# Mean nearest-neighbour distance, electron affinity, surface energy and minimum direct gap calculated for films that contain carbon

For 7 films that contain carbon, we calculated the mean nearest-neighbour distance, electron affinity, surface energy and minimum direct gap with PBEsol, using GPAW. The results are collected in the table below.

```
crystal	crystal structure	film	mean nearest-neighbour distance (Å)	electron affinity (eV)	surface energy (J/m²)	minimum direct gap (eV)
Si3GeC2(100)	C2	14.9 Å	1.97	4.98	1.48	0.194
Si3Ge4C(010)	Cm	9.4 Å	2.17	4.63	0.85	0.300
SiGe5C2(11-20)	P3m1	9.0 Å	2.13	4.44	0.65	0.173
Si3C(100)	Pmn2_1	10.0 Å	1.86	4.42	1.26	0.702
Nb2SeCO2(100)	P2_1	5.4 Å	1.97	4.24	0.82	1.158
HfC(110)	zinc blende	3.5 Å	2.06	3.21	2.09	0.737
NaC(110)	I4_1/acd	9.5 Å	1.89	1.64	0.45	3.273
```

Of all entries, Si3GeC2(100) shows the largest electron affinity and NaC(110) the smallest, at 4.98 eV and 1.64 eV respectively. In general, the electron affinity is smaller where the minimum direct gap is larger, with some exceptions. Si3GeC2(100) runs against this trend. Its minimum direct gap is larger than that of SiGe5C2(11-20) (0.194 eV against 0.173 eV), yet its electron affinity is larger (4.98 eV against 4.44 eV). A mean electron affinity of 4.62 eV is found for the 4 crystals that contain silicon, compared with 3.03 eV for the rest.